### Ionisation energy, electron affinity and minimum direct gap of films that contain gallium

This table gives 11 films that contain gallium with their ionisation energy, electron affinity and minimum direct gap, calculated in VASP 6.6.1 with PBEsol. All structures had been relaxed with PBE before these calculations.

| crystal | crystal structure | film | ionisation energy (eV) | electron affinity (eV) | minimum direct gap (eV) |
|---|---|---|---|---|---|
| Al2Ga3P5(11-20) | R3m | 5.8 Å | 5.57 | 5.08 | 0.561 |
| AlGa2In3As3P3(10-10) | P31m | 6.2 Å | 5.35 | 4.48 | 1.191 |
| Li2Ga2Se3S(11-20) | – | 8 Å, S at the surface | 5.78 | 4.42 | 1.357 |
| AlGaInAs3(010) | Imm2 | 10.4 Å | 4.99 | 4.25 | 0.897 |
| AlGaO3(100) | C2/m | 6.0 Å | 7.22 | 4.22 | 3.028 |
| AlGa2SbAs2(11-20) | P3m1 | 10.4 Å | 4.90 | 4.21 | 0.848 |
| AgGaS2(110) | I-42d | 6.1 Å | 6.03 | 4.17 | 1.915 |
| GaInAs2(11-20) | R3m | 8.4 Å | 4.98 | 4.08 | 0.899 |
| Al2GaIn2As5(010) | Cm | 8.4 Å | 5.14 | 3.98 | 1.196 |
| Ga3AlAs4(010) | Cm | 4.1 Å | 5.61 | 3.78 | 1.827 |
| Sc2GaN3(10-10) | P-3m1 | 5.5 Å | 5.38 | 3.41 | 2.141 |

On the whole, minimum direct gap follows ionisation energy: the higher the ionisation energy, the larger the minimum direct gap, with exceptions. Al2Ga3P5(11-20) and GaInAs2(11-20) go against this: Al2Ga3P5(11-20) has the higher ionisation energy (5.57 eV against 4.98 eV) but the smaller minimum direct gap (0.561 eV against 0.899 eV). Ionisation energy is almost the same for Al2Ga3P5(11-20) and Ga3AlAs4(010), 5.57 eV and 5.61 eV, while minimum direct gap differs clearly: 0.561 eV against 1.827 eV.